**Calculated maximum zone-centre phonon frequency without LO shift, elastic constant C12 and elastic constant C44 of crystals that contain antimony**

For 16 crystals that contain antimony, the table gives the maximum zone-centre phonon frequency without LO shift, elastic constant C12 and elastic constant C44, all calculated in UPET 0.3.1 at the PET-OMAD-S level.

\begin{tabular}{lrrr}
\hline
crystal & max. phonon at Γ, no LO shift (cm⁻¹) & C12 (GPa) & C44 (GPa) \\
\hline
IrSbTe (P2\_13) & 199.0 & 69 & 69.09 \\
MgNiSb (half-Heusler) & 259.6 & 56 & 46.74 \\
BaZrAg2Sb4 (P4mm) & 162.4 & 55 & 31.04 \\
Ga2SbP (P3m1) & 328.7 & 43 & 25.72 \\
Cd3Sb2 (Pn-3m) & 136.6 & 42 & 4.39 \\
InBSb2 (P3m1) & 501.3 & 35 & 23.70 \\
In6Sb5P (P-3m1) & 164.1 & 34 & 31.56 \\
Al4Sb3As (R3m) & 345.5 & 34 & 25.82 \\
Al3Ga2Sb4As (R3m) & 344.3 & 34 & 24.91 \\
Mg6GaSb (P-6m2) & 267.4 & 32 & 10.07 \\
AlGa2SbP2 (I-4m2) & 408.1 & 31 & 46.26 \\
LiSbS2 (R-3m) & 287.4 & 29 & 18.91 \\
AlGa2In2Sb5 (R3m) & 308.8 & 27 & 20.16 \\
ScSbSe3 (R3m) & 264.0 & 24 & 0.79 \\
Mg2Sb (I4/mmm) & 262.8 & 22 & 9.13 \\
Cs2AgSbI6 (P4/mmm) & 118.2 & 11 & 5.83 \\
\hline
\end{tabular}

- IrSbTe comes out on top for elastic constant C44 with 69.09 GPa, while ScSbSe3 sits at the bottom with 0.79 GPa.
- In most cases, the crystals with a higher elastic constant C12 also show a higher elastic constant C44.
- Cd3Sb2 doesn't follow this tendency: its elastic constant C12 is higher than that of AlGa2SbP2 (42 GPa against 31 GPa), yet its elastic constant C44 is lower (4.39 GPa against 46.26 GPa).